**Computed data for crystals that contain molybdenum: maximum atomic spin moments**

The table lists the calculated maximum atomic spin moments of 11 crystals that contain molybdenum, obtained with PBEsol in Quantum ESPRESSO. Prior to these calculations, the structures were relaxed with PBE. Unlike the other columns, the mean atomic mass follows directly from the formula.

<table>
<tr><th>crystal</th><th>max. spin moment of an atom (μB)</th><th>mean atomic mass (u)</th></tr>
<tr><td>WMoSb2 (P-3m1)</td><td>0.002</td><td>130.8</td></tr>
<tr><td>Ti2TaMoCN3 (P3m1)</td><td>0.263</td><td>53.3</td></tr>
<tr><td>Hf3MoSi4 (Pm)</td><td>0.317</td><td>93.0</td></tr>
<tr><td>KLaMoO4 (I4mm)</td><td>0.650</td><td>48.3</td></tr>
<tr><td>Nb3CoAgMo3 (R3)</td><td>1.062</td><td>91.7</td></tr>
<tr><td>NbV2MoO8 (Cmmm)</td><td>1.113</td><td>34.9</td></tr>
<tr><td>NbV2MoO8 (Pm)</td><td>1.187</td><td>34.9</td></tr>
<tr><td>TaV2MoO8 (Cmmm)</td><td>1.211</td><td>42.2</td></tr>
<tr><td>CrNi6Mo (Pmm2)</td><td>1.575</td><td>62.5</td></tr>
<tr><td>FeMoB (Fmmm)</td><td>1.898</td><td>54.2</td></tr>
<tr><td>FeCo3Pt3Mo (P-4m2)</td><td>3.007</td><td>114.2</td></tr>
</table>

In this set, the maximum atomic spin moment does not follow the mean atomic mass in any clear way.